# Crystals that contain molybdenum: density and volume per atom

For this table we took 14 crystals that contain molybdenum and ran MACE-MPA-0 calculations in MACE 0.3.16 to get their density and volume per atom. The mean atomic mass column came from the formulas, not from the calculations.

| crystal | mean atomic mass (u) | density (g/cm³) | volume per atom (Å³) |
|---|---|---|---|
| VMoN2 (P6_3/mmc) | 43.7 | 7.725 | 9.40 |
| VMoN2 (P4/mmm) | 43.7 | 7.714 | 9.41 |
| TiMo3C2N2 (P-3m1) | 48.5 | 7.912 | 10.17 |
| TiMo2Si2C5 (R3m) | 35.6 | 4.937 | 11.97 |
| Ni3Mo (Pmmn) | 68.0 | 9.428 | 11.98 |
| Ti2Mo2CN (Cmmm) | 52.3 | 7.002 | 12.40 |
| Ni2Mo (Immm) | 71.1 | 9.513 | 12.41 |
| CuMo (WC type) | 79.7 | 9.425 | 14.05 |
| WMoTeO9 (Amm2) | 45.9 | 5.386 | 14.17 |
| ZrTiMoSi6 (P2) | 44.8 | 5.081 | 14.65 |
| Nb2Ru9Mo (P4/mmm) | 99.3 | 11.079 | 14.88 |
| RhIrMo6 (Pm-3) | 108.9 | 11.792 | 15.33 |
| CuMo2 (fluorite) | 85.1 | 8.702 | 16.25 |
| Hf3MoSi4 (Pm) | 93.0 | 9.453 | 16.33 |

Hf3MoSi4 stood out with the largest volume per atom of the set, 16.33 Å³, and VMoN2 (P6_3/mmc) with the smallest volume per atom, 9.40 Å³. As a tendency rather than a strict rule, the crystals with the larger volumes per atom also had the higher mean atomic masses. Take ZrTiMoSi6 and Ni3Mo. ZrTiMoSi6 had a larger volume per atom (14.65 Å³ vs. 11.98 Å³) but a lower mean atomic mass (44.8 u vs. 68.0 u), which went against the trend. Another case like that was WMoTeO9 versus Ti2Mo2CN. The volume per atom of WMoTeO9 came out at 14.17 Å³ and that of Ti2Mo2CN at 12.40 Å³, so WMoTeO9 was ahead there, but the mean atomic mass of WMoTeO9 was lower at 45.9 u, compared with 52.3 u for Ti2Mo2CN. We grouped together the 4 crystals that contain nitrogen. Their volume per atom averaged 10.35 Å³, while the other crystals averaged 14.20 Å³. With almost equal volumes per atom (11.97 Å³ for TiMo2Si2C5, 11.98 Å³ for Ni3Mo), the two still differed clearly in mean atomic mass, 35.6 u against 68.0 u. Calculations of this sort did not show which of these crystals can be made, and some of them have only ever existed on paper.